I ran WC calculations in GPAW 26.7.0 for 11 crystals of space group C2/m. The table gives their minimum direct gaps. The structures were not relaxed with the method used here. That step was done with PBEsol. The mean atomic mass was not calculated. It is read off from the formula of each crystal.

| crystal | minimum direct gap (eV) | mean atomic mass (u) |
|---|---|---|
| Cs2PbSe3 | 0.928 | 118 |
| TiGe3O8 | 1.918 | 33 |
| YAl2GaN4 | 2.001 | 34 |
| GaAlN2 | 2.366 | 31 |
| MgV2O6 | 2.694 | 25 |
| ZrSi3O8 | 2.797 | 25 |
| HfSi3O8 | 3.224 | 33 |
| Si3GeO8 | 3.636 | 24 |
| MgNb2O6 | 3.915 | 34 |
| TaAlO4 | 4.393 | 45 |
| MgTa2O6 | 4.450 | 54 |

Sorting by minimum direct gap doesn't bring the mean atomic mass into any clear order. MgTa2O6 comes out with the largest minimum direct gap, 4.450 eV. At the other end is Cs2PbSe3, with 0.928 eV.

Split the table by whether the crystals contain oxygen. The 8 that do average 3.378 eV in minimum direct gap, the others 1.765 eV. Only one element changes along MgV2O6 2.694 eV, MgNb2O6 3.915 eV, MgTa2O6 4.450 eV, going down a group. The minimum direct gap rises at each step.